The table below lists mean nearest-neighbour distance, density and minimum direct gap for 17 crystals that contain selenium. These are calculated values, obtained with PBE using VASP.

| crystal | mean nearest-neighbour distance (Å) | density (g/cm³) | minimum direct gap (eV) |
|---|---|---|---|
| Ag3BiSe3 (R3c) | 2.6196 | 7.1 | 1.11 |
| Zr3HfSe8 (Pmm2) | 2.6883 | 6.2 | 0.46 |
| GeSn2Te2Se (P3m1) | 2.9471 | 6.0 | 0.38 |
| GeSnTeSe (P1) | 2.7505 | 5.6 | 0.22 |
| ZnCd2TeSe2 (P3m1) | 2.6160 | 5.4 | 0.48 |
| BeCd2Se2S (Imm2) | 2.3498 | 4.9 | 1.07 |
| Zr2HfTiSe8 (Amm2) | 2.5754 | 4.9 | 0.57 |
| Al3GaSe6 (R3) | 2.5496 | 4.9 | 0.55 |
| Y2ZnSe4 (spinel) | 2.6258 | 4.8 | 0.25 |
| Cd3Sn3Se5S (P3m1) | 2.7310 | 4.7 | 1.00 |
| Mg2Zn3Te4Se (R3m) | 2.6607 | 4.6 | 0.61 |
| ZnSeO4 (Pnma) | 1.7316 | 4.4 | 2.12 |
| CsReSe4 (I4_1/amd) | 2.5717 | 4.3 | 0.66 |
| CaZnSe2 (P3m1) | 2.5753 | 3.7 | 1.32 |
| NaAgSe (I4/mmm) | 2.6169 | 3.6 | 2.01 |
| Rb3TaSe4 (I-42m) | 2.7980 | 3.3 | 2.34 |
| Mg4Se3S (R3m) | 2.5418 | 2.9 | 2.57 |

If you compare densities and minimum direct gaps, the crystals with the higher densities mostly have the smaller minimum direct gaps. Ag3BiSe3 and Y2ZnSe4 are a case where the trend breaks. Although Ag3BiSe3 has the higher density, at 7.1 g/cm³ versus 4.8 g/cm³, its minimum direct gap is larger, at 1.11 eV versus 0.25 eV. The largest minimum direct gap in the table belongs to Mg4Se3S (2.57 eV), and the smallest to GeSnTeSe (0.22 eV). Among the crystals, 4 contain tellurium. Their average minimum direct gap is 0.42 eV, against 1.23 eV for the rest of the table.